For 8 crystals that contain scandium, the effective hole mass and minimum direct gap were calculated with PBE using FLEUR MaX-R8.1, and the results are gathered in the following table. The column of mean atomic masses stands apart from the rest, as these values follow from the formula rather than from the calculations.

```
crystal           structure  mean atomic mass (u)  hole mass (mₑ)  minimum direct gap (eV)
KScTi2O6             P4/mmm                  27.6             1.2                      1.9
ScAlO3     cubic perovskite                  24.0             0.7                      2.2
ScInN2                 Pmmn                  46.9             0.6                      1.8
Sc2AlGaN4              P2/m                  30.3             0.6                      1.1
Sc2In3N5               R-3m                  50.4             0.4                      1.4
LaSc2AlN4              P2/m                  39.0             0.4                      0.4
YSc2In2N5               R3m                  47.8             0.4                      1.8
YSc2AlN4               P2/m                  32.7             0.3                      0.3
```

Within this set, ScAlO3 has the largest minimum direct gap, at 2.2 eV, whereas YSc2AlN4 has the smallest minimum direct gap, at 0.3 eV. In most cases, a crystal whose minimum direct gap is larger than that of another also has the larger effective hole mass of the two, though some pairs depart from this pattern. The comparison between YSc2In2N5 and Sc2AlGaN4 does not fit this picture. The minimum direct gap of YSc2In2N5 is 1.8 eV, larger than the 1.1 eV of Sc2AlGaN4, but the effective hole mass of YSc2In2N5 is smaller, at 0.4 mₑ compared with 0.6 mₑ. Averaging the minimum direct gap separately gives 1.0 eV for the 4 crystals that contain aluminium and 1.7 eV for the rest of the table.